**Calculated volume per atom and density of states near the Fermi level of crystals that contain silver**

This table covers 17 crystals that contain silver. For each crystal it gives the volume per atom and density of states near the Fermi level. The values come from calculations with PBEsol, run in Quantum ESPRESSO 7.5.

| crystal | structure | volume per atom (Å³) | DOS within 0.2 eV of the Fermi level (states/eV per atom) |
|---|---|---|---|
| AgInTe2 | R-3m | 26.1 | 0.54 |
| In6AgHg | P-6m2 | 23.9 | 0.40 |
| YAg2 | I4/mmm | 20.5 | 0.41 |
| InAg5SnSb | Pmm2 | 19.4 | 0.31 |
| Ag3As | P6_3/mmc | 18.2 | 0.23 |
| MgCdAg2 | Heusler | 17.8 | 0.26 |
| MnAgSi | half-Heusler | 17.3 | 0.24 |
| MgAg3 | Cu3Au type | 17.0 | 0.28 |
| AlAg2Ir2As | P4mm | 16.6 | 0.19 |
| AlAg | P4/mmm | 16.3 | 0.37 |
| Cu3Ag3Sn2 | Pmm2 | 16.1 | 0.27 |
| AlAgRe2 | P4/mmm | 14.7 | 0.85 |
| AlAgPtRu2 | I4mm | 14.3 | 1.13 |
| Al2Cu2Ag | R-3m | 14.0 | 0.28 |
| CuAgIrRu | P3m1 | 13.9 | 0.75 |
| NbCo2Ag | Heusler | 13.2 | 0.44 |
| Li2NbAgO4 | P-6m2 | 12.8 | 0.19 |

The volume per atom does not follow the density of states near the Fermi level in any clear way here. The volume per atom ranges from 12.8 Å³ for Li2NbAgO4 to 26.1 Å³ for AgInTe2.